Table of formation energy and shear modulus for crystals that contain selenium

The table below lists the formation energy and shear modulus of 13 crystals that contain selenium, calculated with SevenNet-0 in SevenNet.

| crystal | structure | formation energy (eV/atom) | shear modulus (GPa) |
|---|---|---|---|
| La4SeSO4 | P2/m | -3.17 | 42 |
| KLiNb2Se4 | P-3m1 | -1.04 | 28 |
| Ca4Te3Se | Pm-3m | -1.73 | 22 |
| Zn4Te3Se | P-43m | -0.54 | 15 |
| LiGaSe2 | I-42d | -0.92 | 15 |
| MnCdSe2 | I-42d | -0.53 | 14 |
| CuPb3Te2Se2 | Pm | -0.34 | 14 |
| Hg2TeSe | P4/mmm | -0.04 | 10 |
| AlAuTeSe | R3m | -0.38 | 10 |
| Ag2HgSiTeSe2O | Cm | -0.45 | 9 |
| CrAgTeSe | R3m | -0.28 | 8 |
| BiSb3Te4Se2 | Pm | -0.22 | 6 |
| PdSe2 | Pa-3 | -0.28 | 5 |

Crystals with a higher formation energy tend to have a lower shear modulus, although the relation is not strict. A counterexample is provided by Hg2TeSe and CrAgTeSe. The former has the higher formation energy, -0.04 eV/atom as opposed to -0.28 eV/atom, but the higher shear modulus, 10 GPa as opposed to 8 GPa.